For 14 point defects in crystals that contain ruthenium, the outward shift of the neighbours and density of states near the Fermi level given below were computed with VASP 6.6.1 at the PBEsol level.

| crystal | crystal structure | defect | mean outward shift of neighbours (Å) | DOS within 0.4 eV of the Fermi level (states/eV per atom) |
|---|---|---|---|---|
| Al2CuRu | Amm2 | Ru vacancy (next to 8 Al, 1 Cu and 5 Ru), cell of 23 atoms | -0.01 | 0.327 |
| Al4CoNiRu2 | R-3m | Ni-on-Al antisite (14-fold site), cell of 32 atoms | -0.02 | 0.400 |
| TiRu | CsCl type | Ti vacancy, cell of 31 atoms | 0.02 | 0.382 |
| RuReB4 | P-6m2 | B vacancy (site 1 of 2), cell of 23 atoms | -0.06 | 0.278 |
| Al2CoRu | P4/mmm | Ru-on-Co antisite, cell of 32 atoms | 0.03 | 0.570 |
| Ru6WMo | P-6m2 | Mo-on-Ru antisite (site 2 of 2), cell of 24 atoms | 0.02 | 0.918 |
| GaRu3 | P6_3/mmc | Ru-on-Ga antisite, cell of 24 atoms | -0.02 | 1.222 |
| NiRuGe4 | R-3m | Ge-on-Ni antisite, cell of 24 atoms | 0.16 | 0.455 |
| TaRu3 | Cu3Au type | Ta vacancy, cell of 31 atoms | -0.10 | 1.151 |
| Al4Co3Ru | P4/mmm | Co-on-Al antisite (8-fold site), cell of 32 atoms | -0.02 | 0.629 |
| RuRe | R-3m | Re-on-Ru antisite, cell of 32 atoms | 0.01 | 0.931 |
| TiTaRu2 | P4/mmm | Ru-on-Ta antisite, cell of 32 atoms | -0.02 | 0.576 |
| PtRu2 | R32 | Ru-on-Pt antisite, cell of 24 atoms | -0.02 | 1.062 |
| Al4CuRu | I422 | Al vacancy, cell of 23 atoms | -0.02 | 0.468 |

Among the crystals considered, the Ru-on-Ga antisite in GaRu3 has the highest density of states near the Fermi level (1.222 states/eV per atom), while the B vacancy in RuReB4 has the lowest (0.278 states/eV per atom). No consistent trend connects the density of states near the Fermi level with the outward shift of the neighbours in the present data. Separating the 5 crystals that contain aluminium from the rest gives mean density of states near the Fermi level values of 0.479 states/eV per atom and 0.775 states/eV per atom, respectively.